This memo collects calculated band gaps for 11 crystals that contain potassium. The calculations were run with r2SCAN in GPAW. The mean atomic mass is taken from the formula of each crystal and was not calculated.

```
crystal            mean atomic mass (u)  band gap (eV)
K2PbIF6 (Fm-3m)                    52.6           0.00
K2SnI6 (P4/mnc)                   106.5           0.94
K3AuSi4 (Pmmn)                     53.3           0.94
K4CdAsP (R3m)                      53.5           1.07
K2TaNbO6 (Fm-3m)                   44.8           2.26
KAsCO (R3m)                        35.5           3.29
K6ZnCdH10 (I-42m)                  23.5           4.07
RbK2BiF6 (Fm-3m)                   48.7           4.60
K3NaSe2O6 (P-3)                    32.9           4.83
KNaTa2O6 (R3)                      52.0           5.02
KHF2 (I4/mcm)                      19.5           8.03
```

In most cases, a higher mean atomic mass goes together with a smaller band gap. One exception: KNaTa2O6 has a higher mean atomic mass than KAsCO (52.0 u against 35.5 u), while the band gap of KNaTa2O6 is larger (5.02 eV against 3.29 eV).

Two crystals with nearly equal mean atomic mass are K2PbIF6 (52.6 u) and KNaTa2O6 (52.0 u). Their band gap still differs clearly: 0.00 eV for K2PbIF6, 5.02 eV for KNaTa2O6. The band gap ranges from 0.00 eV for K2PbIF6 to 8.03 eV for KHF2.